Calculated values of bulk modulus, volume per atom, shear modulus and transverse speed of sound are given below for 8 crystals of four elements. All were obtained with PBEsol in VASP.

| crystal | bulk modulus (GPa) | volume per atom (Å³) | shear modulus (GPa) | transverse speed of sound (km/s) |
|---|---|---|---|---|
| Si2GeSnO8 (C2/m) | 251 | 9.264 | 146.2 | 5.105 |
| SrMgTi2O6 (Fm-3m) | 189 | 11.423 | 106.6 | 4.914 |
| HfSiGe2O8 (Immm) | 230 | 9.836 | 119.0 | 4.198 |
| Al4InAs2P3 (Imm2) | 77 | 22.333 | 39.7 | 3.388 |
| MgAlSbTe (R3m) | 44 | 31.261 | 18.4 | 2.150 |
| Ba2Ag2BiAs (P-6m2) | 45 | 29.392 | 26.8 | 1.918 |
| Mg2HgSeS2 (P3m1) | 55 | 24.666 | 16.1 | 1.895 |
| Mg3Cd3Te5Se (P3m1) | 40 | 32.714 | 12.4 | 1.615 |

The shear modulus and the transverse speed of sound tend to rise together, with a higher shear modulus usually accompanied by a higher transverse speed of sound. The tendency does not hold for HfSiGe2O8 compared with SrMgTi2O6. With shear modulus values of 119.0 GPa and 106.6 GPa, their transverse speeds of sound are 4.198 km/s and 4.914 km/s, so the transverse speed of sound of HfSiGe2O8 is lower. The 3 crystals that contain oxygen have a mean transverse speed of sound of 4.739 km/s, the others one of 2.193 km/s. The highest transverse speed of sound in the table is found for Si2GeSnO8 (5.105 km/s), the lowest for Mg3Cd3Te5Se (1.615 km/s).